## Table of minimum direct gap and effective hole mass for crystals that contain tin

This table gives calculated minimum direct gap and effective hole mass for 9 crystals that contain tin. The calculations used r2SCAN and were run in GPAW. For the relaxation of the structures, which was done first, PBEsol was used.

\begin{tabular}{lrrr}
\hline
crystal & structure & minimum direct gap (eV) & hole mass (mₑ) \\
\hline
SnSiO4 & Cmmm & 2.95 & 1.40 \\
SnTeO4 & Cmmm & 2.09 & 0.63 \\
TiSnPb2O6 & Fm-3m & 3.08 & 0.56 \\
SnF2 & P2\_12\_12\_1 & 4.14 & 1.53 \\
Na2MoSnO6 & R-3 & 2.78 & 3.08 \\
BaZrSnPbO6 & Pmm2 & 3.70 & 0.72 \\
SiSnC2 & R3m & 2.53 & 0.40 \\
GeSnS2 & Pm & 1.00 & 0.22 \\
SiGe2Sn & I-42d & 0.78 & 0.10 \\
\hline
\end{tabular}

Among these crystals, SnF2 shows the largest minimum direct gap (4.14 eV), while SiGe2Sn shows the smallest (0.78 eV). Crystals with a larger effective hole mass generally have a larger minimum direct gap as well. Compared with BaZrSnPbO6, Na2MoSnO6 has a larger effective hole mass (3.08 mₑ versus 0.72 mₑ) but a smaller minimum direct gap (2.78 eV versus 3.70 eV), contrary to the general pattern.